Calculated band gap and net spin moment per atom of crystals of space group I-4 that contain oxygen

For 7 crystals of space group I-4 that contain oxygen I calculated the band gap and net spin moment per atom with PBE, using CP2K 2026.2, and the following table sets out the results. I should add that the structures themselves were relaxed earlier with PBEsol, not with the method used for these values. I have included the mean atomic mass, but it was not calculated in the same sense as the other columns. It comes from the formula alone.

| crystal | band gap (eV) | net moment per atom (μB) | mean atomic mass (u) |
|---|---|---|---|
| HfMo2SiO8 | 0.000 | 0.0 | 43.87 |
| ZrHfVGeO8 | 0.000 | 0.1 | 43.44 |
| SrCaHfIrO6 | 0.000 | 0.1 | 59.44 |
| ZnCdNi4O8 | 0.000 | 0.3 | 38.61 |
| LiCoPO4 | 1.299 | 0.4 | 22.98 |
| LiCrPO4 | 1.019 | 0.6 | 21.99 |
| LiMnPO4 | 2.668 | 0.7 | 22.41 |

At one end of the range in net spin moment per atom stands LiMnPO4 with 0.7 μB, at the other HfMo2SiO8 with 0.0 μB. On the whole, crystals with a larger net spin moment per atom have a lower mean atomic mass, though the rule is not strict. Not every pair fits. For SrCaHfIrO6 and HfMo2SiO8 the net spin moment per atom is 0.1 μB and 0.0 μB, the mean atomic mass 59.44 u and 43.87 u, so SrCaHfIrO6 has the higher mean atomic mass in spite of its larger net spin moment per atom. The mean net spin moment per atom is 0.6 μB for the 3 crystals that contain phosphorus and 0.1 μB for all others.